# Table of longitudinal speed of sound, bulk modulus and mean nearest-neighbour distance for crystals with the fluorite structure

The following values of longitudinal speed of sound, bulk modulus and mean nearest-neighbour distance for 11 crystals with the fluorite structure are calculated, not measured. The calculations used MACE-MPA-0 as implemented in MACE.

```
crystal  longitudinal speed of sound (km/s)  bulk modulus (GPa)  mean nearest-neighbour distance (Å)
VH2                                   7.956              198.02                                1.824
ZrO2                                  7.554              231.11                                2.233
NbO2                                  7.467              276.36                                2.188
NbH2                                  6.786              231.03                                1.971
HfO2                                  6.081              247.95                                2.197
AuO2                                  4.984              214.50                                2.184
TbH2                                  4.802               94.99                                2.264
NiAs2                                 4.678              119.94                                2.555
BaF2                                  4.297               55.84                                2.729
PbF2                                  3.572               63.04                                2.603
SrBr2                                 3.115               27.89                                3.222
```

Crystals with a higher longitudinal speed of sound generally have a smaller mean nearest-neighbour distance, though not without exception. Compare ZrO2 and AuO2: the longitudinal speed of sound is higher for ZrO2 (7.554 km/s as opposed to 4.984 km/s), yet the mean nearest-neighbour distance of ZrO2 is larger, at 2.233 Å against 2.184 Å. In terms of mean nearest-neighbour distance, SrBr2 comes top with 3.222 Å and VH2 bottom with 1.824 Å.